**Defect formation energy and outward shift of the neighbours for a set of copper vacancies**

Calculations with MACE-MPA-0+D3(BJ) in MACE were performed for 11 copper vacancies, and the resulting defect formation energy and outward shift of the neighbours are collected in the table below.

```
crystal     crystal structure                                      defect  defect formation energy (eV)  mean outward shift of neighbours (Å)
CuAg3I4                 P-43m                Cu vacancy, cell of 31 atoms                          -0.2                                 -0.10
GaInCu2O4               P-3m1                Cu vacancy, cell of 31 atoms                           0.8                                  0.04
AlInCu2O4               P-3m1                Cu vacancy, cell of 31 atoms                           1.0                                  0.03
InCuSe2                 I-42d                Cu vacancy, cell of 31 atoms                           0.0                                 -0.14
MgCu2SnTe4                I-4  Cu vacancy (site 1 of 2), cell of 31 atoms                           0.3                                 -0.15
CuScO2               P6_3/mmc                Cu vacancy, cell of 31 atoms                           1.0                                  0.06
Cu2O                    Pn-3m                Cu vacancy, cell of 23 atoms                          -0.5                                 -0.29
Al2CuAgSe4                I-4                Cu vacancy, cell of 31 atoms                          -0.1                                 -0.11
CdCu2SnS4               I-42m                Cu vacancy, cell of 31 atoms                           0.6                                 -0.09
Cu3N                ReO3 type                Cu vacancy, cell of 31 atoms                           0.8                                 -0.02
InCu7O4                  C2/m  Cu vacancy (site 4 of 4), cell of 23 atoms                           0.0                                 -0.22
```

For most entries, a higher defect formation energy is accompanied by a larger outward shift of the neighbours. This does not hold for the Cu vacancy in MgCu2SnTe4 and the Cu vacancy in CuAg3I4. The defect formation energy of the Cu vacancy in MgCu2SnTe4 is higher (0.3 eV against -0.2 eV), but its outward shift of the neighbours is smaller (-0.15 Å against -0.10 Å). The defects are neutral, and their energies refer to atoms exchanged with the pure elements.